For this exercise, the lattice parameter a, density and formation energy of 7 crystals of space group P-4m2 that contain carbon were calculated with optB88-vdW, using VASP, and collected in the table below.

| crystal | a (Å) | density (g/cm³) | formation energy (eV/atom) |
|---|---|---|---|
| SiPbC2 | 3.38 | 7.624 | 0.716 |
| GePbC2 | 3.48 | 8.249 | 0.987 |
| Ge3C | 3.67 | 5.324 | 0.539 |
| SnPbC2 | 3.69 | 8.190 | 1.074 |
| ScZnInC2 | 3.82 | 5.279 | 0.445 |
| ScInHgC2 | 4.01 | 6.984 | 0.874 |
| ScInSnC2 | 4.12 | 4.791 | 0.705 |

When the crystals were compared by density and by lattice parameter a, a higher density was mostly matched by a smaller lattice parameter a. Comparing GePbC2 with SiPbC2 gave a counterexample. The density of GePbC2, 8.249 g/cm³, was higher than that of SiPbC2, 7.624 g/cm³, whereas its lattice parameter a, 3.48 Å, was larger than the 3.38 Å found for SiPbC2.